In the following table, 8 crystals of three elements are compared by their effective electron mass, elastic constant C12 and elastic constant C13, as calculated with vdW-DF-cx in SIESTA 5.4.2.

| crystal | structure | electron mass (mₑ) | C12 (GPa) | C13 (GPa) |
|---|---|---|---|---|
| ZnSnO2 | P4mm | 0.510 | 79.4 | 2.7 |
| Cu2CN2 | I4/mmm | 0.606 | 133.3 | 108.5 |
| GaInS2 | R3m | 0.151 | 26.4 | 13.5 |
| ScInN2 | R-3m | 0.665 | 106.7 | 98.9 |
| GaInSe2 | R3m | 0.068 | 22.9 | 14.1 |
| GePbO2 | P4/nmm | 0.292 | 85.3 | 17.8 |
| MgZnSe2 | R-3m | 0.219 | 49.0 | 40.4 |
| Cu3AgO2 | R-3m | 0.776 | 82.5 | 94.2 |

Values of the effective electron mass extend from 0.776 mₑ in the case of Cu3AgO2 to 0.068 mₑ in the case of GaInSe2. A larger effective electron mass tends to go with a higher elastic constant C12, although the relation is not strict. Compared with Cu2CN2, Cu3AgO2 has a larger effective electron mass (0.776 mₑ versus 0.606 mₑ) but a lower elastic constant C12 (82.5 GPa versus 133.3 GPa), contrary to the general pattern.